Table of gap between filled and empty levels and maximum atomic spin moment for point defects in crystals that contain iron

The following table contains the calculated gap between filled and empty levels and maximum atomic spin moment for 8 point defects in crystals that contain iron. All values were obtained with HSE06 in the unnamed plane-wave code. Prior to these calculations, the structures were relaxed with PBE.

| crystal | crystal structure | defect | gap between filled and empty levels (eV) | max. spin moment of an atom (μB) |
|---|---|---|---|---|
| V2MnFeO7 | C2 | O vacancy (site 2 of 4), cell of 32 atoms | 0.8 | 4.079 |
| NbFeO4 | I-4m2 | Mn-doped, cell of 48 atoms | 2.6 | 4.012 |
| Fe2PbAs2H2O10 | C2/m | 25% Pt | 0.0 | 3.987 |
| AlFe2BiO6 | R3 | Ti-doped, cell of 40 atoms | 0.2 | 3.958 |
| FeBiSO2 | P4mm | Fe-on-Bi antisite, cell of 30 atoms | 1.9 | 3.927 |
| FeAgMo2O8 | P2 | Cu interstitial, cell of 25 atoms | 0.9 | 3.919 |
| NaFeF3 | Cmcm | H interstitial, cell of 31 atoms | 0.8 | 3.512 |
| Na2FeO4 | Cmcm | 8.33% Mg | 0.1 | 1.489 |

No clear relation between the gap between filled and empty levels and the maximum atomic spin moment was found in this table. The largest gap between filled and empty levels in the set belonged to Mn-doped NbFeO4, at 2.6 eV, while Fe2PbAs2H2O10 with 25% Pt had the smallest gap between filled and empty levels, at 0.0 eV.